Here are 10 crystals that contain strontium, with their density and band gap as calculated with PBEsol using the unnamed plane-wave code. The column for mean atomic mass is the exception here: it is read off the formula, not computed.

```
crystal                    density (g/cm³)  mean atomic mass (u)  band gap (eV)
SrZnIn3 (I4mm)                        6.55                  99.5           0.00
SrBr2 (anatase)                       3.28                  82.5           4.64
SrHfN2 (R-3m)                         8.73                  73.5           0.17
SrO (Pm)                              5.23                  51.8           3.14
SrO (zinc blende)                     4.05                  51.8           2.45
Sr2CrOsO6 (R-3)                       7.38                  51.3           0.17
Sr3Zr2O7 (I4/mmm)                     5.23                  46.4           3.18
Sr2GaSbO6 (Fm-3m)                     6.30                  46.3           1.12
SrZrO3 (cubic perovskite)             5.35                  45.4           3.31
Sr2NiMoO6 (Fm-3m)                     5.95                  42.6           0.66
```

SrHfN2 tops the list for density with 8.73 g/cm³, while SrBr2 comes last with 3.28 g/cm³. Where the density is higher, the band gap is mostly smaller. Not every pair fits. With a density of 5.35 g/cm³, SrZrO3 is ahead of SrO (zinc blende) at 4.05 g/cm³, but its band gap of 3.31 eV is larger than the 2.45 eV of SrO (zinc blende).